### Calculated densities of states near the Fermi level for crystals of space group P3m1

Below are densities of states near the Fermi level of 10 crystals of space group P3m1. We calculated them with VASP at the r2SCAN level. We did not relax the structures again here. They had already been relaxed with PBE. Mean atomic masses were not calculated. They were taken from the formulas.

| crystal | DOS within 0.2 eV of the Fermi level (states/eV per atom) | mean atomic mass (u) |
|---|---|---|
| Ge4PbC3 | 0.193 | 67 |
| Ge4SnC3 | 0.211 | 56 |
| NbWC | 0.351 | 96 |
| TiNbW3N5 | 0.428 | 76 |
| Ni2Ir2SiGe | 0.566 | 100 |
| HgSbSe2 | 0.615 | 120 |
| K2Ge2CS | 0.653 | 45 |
| K2Sn2CS | 0.667 | 60 |
| HfMo2SiC2 | 0.742 | 70 |
| K2Pb2CS | 0.837 | 89 |

The density of states near the Fermi level ranges from 0.193 states/eV per atom for Ge4PbC3 to 0.837 states/eV per atom for K2Pb2CS. The table shows no clear link between mean atomic mass and density of states near the Fermi level. The series K2Ge2CS 0.653 states/eV per atom, K2Sn2CS 0.667 states/eV per atom, K2Pb2CS 0.837 states/eV per atom changes one element down a group. The density of states near the Fermi level goes up with every step. 3 crystals in the table contain potassium. Their mean density of states near the Fermi level is 0.719 states/eV per atom, compared with 0.444 states/eV per atom for the remaining ones.